**Crystals of two elements: Poisson's ratio and Young's modulus**

For 7 crystals of two elements, the Poisson's ratio and Young's modulus were calculated with PET-OMAD-S using UPET, and the results are given below.

| crystal | structure | Poisson's ratio | Young's modulus (GPa) |
|---|---|---|---|
| VSi2 | P6_222 | 0.190 | 328.0 |
| GeO2 | I4_1/amd | 0.285 | 227.2 |
| TiNb | CsCl type | 0.491 | 6.0 |
| Ag3Bi | Cu3Au type | 0.371 | 63.4 |
| ZrHf3 | Imm2 | 0.307 | 110.0 |
| ZnAu3 | Cu3Au type | 0.426 | 66.9 |
| VB2 | P6/mmm | 0.176 | 550.4 |

Poisson's ratio and Young's modulus tended to move in opposite directions: where the Poisson's ratio was higher, the Young's modulus was mostly lower. One exception was ZnAu3: its Poisson's ratio was higher than that of Ag3Bi (0.426 against 0.371), yet its Young's modulus was higher (66.9 GPa against 63.4 GPa). At 0.491, TiNb showed the highest Poisson's ratio of the table. VB2 showed the lowest Poisson's ratio, at 0.176.